Crystals of space group P2_1/m that contain tellurium and their calculated lattice parameter a and lattice parameter b

For 8 crystals of space group P2_1/m that contain tellurium, the lattice parameter a and lattice parameter b were obtained from LDA calculations in CP2K 2026.2 and are collected in the following table. No calculation is involved in the mean atomic mass, which is fixed by the formula of each compound.

```
crystal	a (Å)	mean atomic mass (u)	b (Å)
ScSbTe2Se	7.273	100.18	4.011
BiSbTe2Se	7.333	132.98	4.229
InSbTe2Se	7.217	114.15	4.149
SnPbTeSe	8.634	133.12	4.324
TiMoTeSe3	6.129	84.72	3.406
Mo2Te3Se	5.969	108.95	3.451
ZrTe3	5.866	118.51	3.848
BiSbTe3	7.493	142.71	4.322
```

Among the crystals considered, SnPbTeSe has the largest lattice parameter a, at 8.634 Å, while the smallest lattice parameter a, 5.866 Å, is obtained for ZrTe3. Crystals with a larger lattice parameter b tend to have a larger lattice parameter a as well. This tendency does not hold for ZrTe3 and TiMoTeSe3. Although ZrTe3 has the larger lattice parameter b of the two (3.848 Å against 3.406 Å), its lattice parameter a, 5.866 Å, is smaller than that of TiMoTeSe3, 6.129 Å.